We used VASP 6.6.1 with PBE to calculate the defect formation energy and gap between filled and empty levels of 11 gallium vacancies in crystals that contain nitrogen. The table shows the values.

```
crystal     crystal structure                                      defect  defect formation energy (eV)  gap between filled and empty levels (eV)
GaIn3N4                  P3m1                Ga vacancy, cell of 31 atoms                          6.00                                     0.000
Sc2GaInN4                Cmmm                Ga vacancy, cell of 31 atoms                          4.42                                     0.000
AlGa3InN5                  Cm  Ga vacancy (site 3 of 3), cell of 29 atoms                          6.91                                     0.220
Ga4InN5                   R3m  Ga vacancy (site 4 of 4), cell of 29 atoms                          6.73                                     0.026
Ga3InN4                    Pm  Ga vacancy (site 3 of 3), cell of 31 atoms                          6.78                                     0.137
ScAl3Ga2N6               C2/m                Ga vacancy, cell of 35 atoms                          4.37                                     0.000
Ga2PN                    P3m1  Ga vacancy (site 4 of 6), cell of 35 atoms                          2.53                                     0.000
AlGa5N6                    Cm  Ga vacancy (site 4 of 5), cell of 35 atoms                          6.97                                     0.142
AlGaIn2N4               I-42m                Ga vacancy, cell of 31 atoms                          6.45                                     0.000
AlGa2N3                P6_3mc  Ga vacancy (site 2 of 2), cell of 35 atoms                          6.99                                     0.187
Al2GaInN4                  Cm  Ga vacancy (site 1 of 2), cell of 31 atoms                          6.65                                     0.000
```

Crystals with a larger gap between filled and empty levels mostly have a higher defect formation energy as well. For the Ga vacancy in AlGa3InN5 and the Ga vacancy in AlGa5N6 the order is not as expected. The Ga vacancy in AlGa3InN5 has a larger gap between filled and empty levels (0.220 eV against 0.142 eV) and a lower defect formation energy (6.91 eV against 6.97 eV). At 6.99 eV, the defect formation energy of the Ga vacancy in AlGa2N3 is the highest in the set. The defect formation energy of the Ga vacancy in Ga2PN is the lowest, at 2.53 eV. The defects are neutral. Their energies are for atoms exchanged with the pure elements.